Crystals of three elements: density and mean nearest-neighbour distance

The table below lists the density and mean nearest-neighbour distance of 12 crystals of three elements, calculated with MACE-MPA-0 in MACE 0.3.16. Unlike the other columns, the mean atomic mass is not obtained from the calculations but from the composition.

```
crystal         density (g/cm³)  mean atomic mass (u)  mean nearest-neighbour distance (Å)
FePO4 (Cmcm)               3.70                  25.1                               1.6139
Hf3GeO8 (P3)               3.74                  61.3                               1.8660
Ti3VO8 (P-4m2)             3.80                  26.9                               1.9535
MoSnS4 (Cmmm)              4.40                  57.1                               2.4324
InAlN2 (I-42d)             5.47                  42.5                               1.9722
Mg2ScTa (Pmm2)             5.54                  68.6                               2.9200
Zn3SnO4 (Cm)               5.69                  47.4                               2.0294
AlSbO3 (R-3c)              5.96                  39.3                               2.0131
InBi3N4 (Pmmm)            10.31                  99.7                               2.4634
Hf2N2O (Cc)               10.58                  80.2                               2.0571
Al4NiPt3 (R3)             11.00                  94.0                               2.5271
CoCuW6 (Pm-3)             17.10                 153.2                               2.4987
```

In most cases, a crystal with a higher mean atomic mass also has a larger mean nearest-neighbour distance. Comparing Hf3GeO8 with AlSbO3 gives a counterexample. The mean atomic mass is higher for Hf3GeO8 (61.3 u against 39.3 u), while the mean nearest-neighbour distance is smaller (1.8660 Å against 2.0131 Å). Mg2ScTa shows the largest mean nearest-neighbour distance, 2.9200 Å, whereas FePO4 shows the smallest, 1.6139 Å.